The work function, net spin moment per atom and mean nearest-neighbour distance of 8 films that contain nickel were computed in VASP 6.6.1 at the PBE level and are listed here.

```
crystal         crystal structure                     film  work function (eV)  net moment per atom (μB)  mean nearest-neighbour distance (Å)
TiNi2Si3(111)                   –  13 Å, Ti at the surface               3.339                     0.047                                2.341
NiAu(110)                  P4/mmm                    8.3 Å               5.100                     0.217                                2.616
FeNi3B2(110)                 Fmm2                    3.6 Å               4.523                     0.489                                1.943
NiPd(10-10)                  R-3m                    5.4 Å               4.780                     0.559                                2.517
ZnFeNiSn(110)                P4mm                    6.4 Å               4.419                     0.644                                2.544
Fe2Ni2W(0001)                   –    8 Å, W at the surface               3.713                     0.788                                2.353
CoNi3Pt2(100)                C2/m                    6.4 Å               5.144                     0.831                                2.532
Fe2Ni2Ru(0001)                  –   8 Å, Ru at the surface               3.983                     1.778                                2.380
```

The mean nearest-neighbour distance and the net spin moment per atom vary here without an evident connection. Of all entries, Fe2Ni2Ru(0001) reaches the largest net spin moment per atom (1.778 μB) and TiNi2Si3(111) the smallest (0.047 μB). With almost equal mean nearest-neighbour distances of 2.341 Å and 2.353 Å, the crystals TiNi2Si3(111) and Fe2Ni2W(0001) still differ in net spin moment per atom, at 0.047 μB and 0.788 μB.